# Crystals that contain titanium: mean nearest-neighbour distance, formation energy and density

The table covers 12 crystals that contain titanium. Its columns give the mean nearest-neighbour distance, formation energy and density, computed with SOGGA in VASP. The mean atomic mass is not a calculated result. It follows directly from the formula.

| crystal | mean nearest-neighbour distance (Å) | formation energy (eV/atom) | mean atomic mass (u) | density (g/cm³) |
|---|---|---|---|---|
| TiVN (P4/nmm) | 1.968 | −1.3506 | 37.61 | 5.820 |
| TiSi (Cmcm) | 2.451 | −0.9122 | 37.98 | 4.380 |
| Ti3Si2 (P4/mbm) | 2.484 | −0.8925 | 39.95 | 4.506 |
| HfTi5Si4 (P4/m) | 2.509 | −0.8812 | 53.02 | 5.809 |
| TiCo3 (Cu3Au type) | 2.500 | −0.2793 | 56.17 | 8.441 |
| HfTiCN (P4mm) | 2.174 | −1.4462 | 63.09 | 9.742 |
| TiCo2Sn (Heusler) | 2.594 | −0.4638 | 71.11 | 8.789 |
| Zr4Ti4CuAg3 (I4mm) | 2.789 | −0.0610 | 78.63 | 7.272 |
| Zr4Ti4ZnAg3 (I4mm) | 2.803 | −0.0790 | 78.78 | 7.199 |
| Hf3Ti3Si4 (Amm2) | 2.545 | −0.8776 | 79.14 | 8.172 |
| Zr4Ti4Ag3Au (I4mm) | 2.810 | −0.1516 | 89.75 | 8.130 |
| Zr4Ti4Ag3Hg (I4mm) | 2.833 | −0.1014 | 90.05 | 8.030 |

The mean nearest-neighbour distance ranges from 1.968 Å for TiVN to 2.833 Å for Zr4Ti4Ag3Hg. Here mean nearest-neighbour distance and formation energy mostly rise together. A larger mean nearest-neighbour distance usually comes with a higher formation energy. Compare Hf3Ti3Si4 and TiCo3. Hf3Ti3Si4 has the larger mean nearest-neighbour distance, 2.545 Å against 2.500 Å. But its formation energy, −0.8776 eV/atom, is lower than the −0.2793 eV/atom of TiCo3. HfTi5Si4 and TiCo3 have almost the same mean nearest-neighbour distance: 2.509 Å and 2.500 Å. Their formation energy differs clearly, −0.8812 eV/atom against −0.2793 eV/atom.